### Elastic constant C33, elastic constant C12 and density across crystals that contain aluminium

The table below lists elastic constant C33, elastic constant C12 and density for 6 crystals that contain aluminium, all calculated with MACE-MPA-0 in MACE.

| crystal | C33 (GPa) | C12 (GPa) | density (g/cm³) |
|---|---|---|---|
| Mg2AlAgS4 (I-42m) | 66.6 | 53.5 | 2.9 |
| Al8Bi3Sb3P2 (P3m1) | 95.5 | 42.6 | 4.6 |
| Al2Ga2Fe7 (P-6m2) | 253.6 | 140.7 | 6.8 |
| AlCo2Ag (P-6m2) | 230.6 | 125.1 | 7.8 |
| Al2RhRu (P4/mmm) | 372.5 | 124.6 | 7.9 |
| Nb3AlCuMo3 (R3) | 260.7 | 123.2 | 8.5 |

Nb3AlCuMo3 comes out with the highest density, 8.5 g/cm³. The lowest density belongs to Mg2AlAgS4, at 2.9 g/cm³. There is a general tendency for a higher density to come with a higher elastic constant C33. Not every pair follows it. For AlCo2Ag the density is 7.8 g/cm³ and for Al2Ga2Fe7 it is 6.8 g/cm³, but the elastic constant C33 of AlCo2Ag (230.6 GPa) is lower than that of Al2Ga2Fe7 (253.6 GPa). AlCo2Ag and Al2RhRu have nearly the same density (7.8 g/cm³ and 7.9 g/cm³) but clearly different elastic constants C33: 230.6 GPa and 372.5 GPa.